## Band gap and effective electron mass of crystals of space group P4/mmm

This table brings together 10 crystals of space group P4/mmm and their band gap and effective electron mass. The numbers come from r2SCAN+rVV10 calculations run in VASP. The crystal structures had been relaxed beforehand with r2SCAN. Unlike the other columns, the mean atomic mass needs no calculation: it comes straight from the formula.

```
crystal      band gap (eV)  electron mass (mₑ)  mean atomic mass (u)
Ba4Zr3TiO12            2.2                0.78                 53.14
La2YAlO6               2.3                0.66                 48.97
Sr2ZrTiO6              2.8                0.65                 41.03
BaSr2Zr3O9             3.8                0.51                 48.68
BaSrZr2O6              3.8                0.51                 50.34
Ba2ScNbO6              0.8                0.46                 50.85
Mg2ScNbO6              1.7                0.33                 28.25
HfTiGe2O6              1.4                0.27                 46.76
Ba3TiSn2O9             2.1                0.27                 56.08
CsSnI2Br               0.4                0.09                117.06
```

If you sort the crystals by band gap, the effective electron mass generally climbs along with it, if not at every single step. Not all crystals follow this pattern. The band gap is larger for BaSr2Zr3O9 (3.8 eV) than for Ba4Zr3TiO12 (2.2 eV), whereas the effective electron mass of BaSr2Zr3O9 (0.51 mₑ) is smaller than that of Ba4Zr3TiO12 (0.78 mₑ). The 3 crystals that contain strontium have a mean band gap of 3.5 eV. The others average 1.6 eV.